The table that follows gathers 8 crystals that contain sulfur together with their maximum zone-centre phonon frequency without LO shift, mean nearest-neighbour distance, band gap and minimum optical phonon frequency. The values are not measured but calculated, with r2SCAN as implemented in the unnamed code.

```
crystal            max. phonon at Γ, no LO shift (cm⁻¹)  mean nearest-neighbour distance (Å)  band gap (eV)  min. optical phonon at Γ (cm⁻¹)
MgZn4S5 (R3m)                                     400.2                               2.3424          2.829                            44.93
Zn7CdS8 (P3m1)                                    348.3                               2.3416          2.159                            28.93
ScCuS2 (I-42d)                                    363.8                               2.3545          1.287                            65.37
ScGaCu2S4 (I-42m)                                 372.6                               2.3141          1.256                            74.79
CdPb2SeS2 (P-3m1)                                 244.7                               2.8960          0.908                            46.85
HgPbS2 (P-4m2)                                    251.3                               2.6516          0.755                            14.37
Cd2Hg2SeS3 (P3m1)                                 287.1                               2.5686          0.372                            20.58
Ti2SeS (P-6m2)                                    315.9                               2.5120          0.000                           202.56
```

- The largest band gap in the table belongs to MgZn4S5 and the smallest to Ti2SeS.
- On the whole, crystals with a larger band gap also have a higher maximum zone-centre phonon frequency without LO shift, although the rule is not without exceptions.
- A counterexample: CdPb2SeS2 (band gap 0.908 eV, maximum zone-centre phonon frequency without LO shift 244.7 cm⁻¹) and Ti2SeS (band gap 0.000 eV, maximum zone-centre phonon frequency without LO shift 315.9 cm⁻¹). The band gap of CdPb2SeS2 is larger, yet its maximum zone-centre phonon frequency without LO shift is lower.
- Likewise, Zn7CdS8 has a larger band gap than ScGaCu2S4, at 2.159 eV against 1.256 eV, while its maximum zone-centre phonon frequency without LO shift of 348.3 cm⁻¹ is nonetheless lower than the value of 372.6 cm⁻¹ for ScGaCu2S4.
- Among the crystals that contain selenium, of which there are 3, the band gap averages 0.427 eV, while among the rest it averages 1.657 eV.